# Table of outward shift of the neighbours, maximum shift of a host atom and defect formation energy for point defects in crystals that contain nitrogen

Here we compare 15 point defects in crystals that contain nitrogen. For each one the table gives the outward shift of the neighbours, maximum shift of a host atom and defect formation energy. The values come from LDA calculations in VASP.

| crystal | crystal structure | defect | mean outward shift of neighbours (Å) | max. shift of a host atom (Å) | defect formation energy (eV) |
|---|---|---|---|---|---|
| ScAl2Ga3N6 | P3m1 | Al vacancy (site 2 of 2), cell of 35 atoms | 0.275 | 0.33 | 10.089 |
| Nb3Ga3N8 | P-6 | Ga vacancy, cell of 27 atoms | 0.229 | 0.57 | 7.064 |
| Ga3AlN4 | P3m1 | Ga vacancy (site 3 of 3), cell of 31 atoms | 0.173 | 0.20 | 7.826 |
| YSc2AlN4 | R3m | Sc vacancy (site 2 of 2), cell of 31 atoms | 0.132 | 0.14 | 10.333 |
| Nb3CN2 | R32 | Nb vacancy, cell of 23 atoms | 0.127 | 0.14 | 4.657 |
| Sc7AlN8 | Cmmm | Sc vacancy (site 1 of 3), cell of 31 atoms | 0.100 | 0.14 | 9.934 |
| YScN2 | Pmmn | N vacancy (next to 4 Sc and 2 Y), cell of 31 atoms | 0.086 | 0.12 | 3.847 |
| ZrTiN | Pmn2_1 | Ti vacancy, cell of 23 atoms | 0.075 | 0.15 | 4.108 |
| HfTaCN | R3m | N vacancy, cell of 27 atoms | 0.045 | 0.05 | 3.020 |
| YSc4InN6 | Cmmm | N vacancy (site 2 of 4), cell of 23 atoms | 0.024 | 0.10 | 2.299 |
| ZrHfCN | R3m | C-on-N antisite, cell of 28 atoms | -0.005 | 0.01 | 2.482 |
| GaAlN2 | P3m1 | Al-on-Ga antisite, cell of 36 atoms | -0.043 | 0.05 | -1.884 |
| Si5GeN8 | Pm | N vacancy (site 8 of 8), cell of 27 atoms | -0.090 | 0.19 | 5.903 |
| Al5BP2N4 | P3m1 | Al vacancy (site 3 of 5), cell of 35 atoms | -0.152 | 2.07 | 1.823 |
| AlInSbN | R3m | N vacancy, cell of 27 atoms | -1.025 | 1.03 | 0.220 |

At the top of the defect formation energy scale stands the Sc vacancy in YSc2AlN4, with 10.333 eV. At the bottom stands the Al-on-Ga antisite in GaAlN2, with -1.884 eV. As a rule, a larger outward shift of the neighbours comes with a higher defect formation energy. The rule is a tendency, not a law.

The N vacancy in Si5GeN8 has an outward shift of the neighbours of -0.090 Å and a defect formation energy of 5.903 eV. The N vacancy in HfTaCN has a larger outward shift of the neighbours, 0.045 Å. Its defect formation energy, 3.020 eV, is nonetheless lower. This pair goes against the trend. The 5 crystals that contain scandium have a mean defect formation energy of 7.300 eV. The others have a mean of 3.522 eV. Here the defects are neutral. We give their energies for atoms exchanged with the pure elements.